# Films with (010) faces, electron affinity, band gap and ionisation energy

This table holds calculated electron affinity, band gap and ionisation energy for 8 films with (010) faces. The method was SCAN, and the program was VASP 6.6.1. The structures used here had been relaxed with r2SCAN.

| crystal | crystal structure | film | electron affinity (eV) | band gap (eV) | ionisation energy (eV) |
|---|---|---|---|---|---|
| Ge2SnN4(010) | P2_1/m | 8.0 Å | 5.58 | 0.4 | 6.00 |
| Ge2SiN4(010) | P2_1/m | 7.6 Å | 4.91 | 1.2 | 6.11 |
| ZrSiGe2O8(010) | Cmmm | 9.6 Å | 4.81 | 2.4 | 7.18 |
| MgCd2S3(010) | Imm2 | 18.4 Å | 4.23 | 2.3 | 6.56 |
| AlIn2AsP2(010) | Cm | 10.3 Å | 4.10 | 1.4 | 5.46 |
| SiSn(010) | Imm2 | 11.1 Å, H-capped | 3.82 | 0.9 | 4.75 |
| Si3Ge(010) | Pmc2_1 | 20.1 Å, H-capped | 3.72 | 0.8 | 4.51 |
| NaHO(010) | P2_1/m | 8.4 Å | 1.25 | 3.2 | 4.48 |

Ionisation energy ranges from 4.48 eV for NaHO(010) to 7.18 eV for ZrSiGe2O8(010). As a rule, though not in every case, the crystals with a larger electron affinity also have a higher ionisation energy. Ge2SnN4(010) and ZrSiGe2O8(010) go against this tendency. The electron affinity of Ge2SnN4(010) is 5.58 eV and that of ZrSiGe2O8(010) is 4.81 eV, but the ionisation energy of Ge2SnN4(010), 6.00 eV, is lower than that of ZrSiGe2O8(010), 7.18 eV.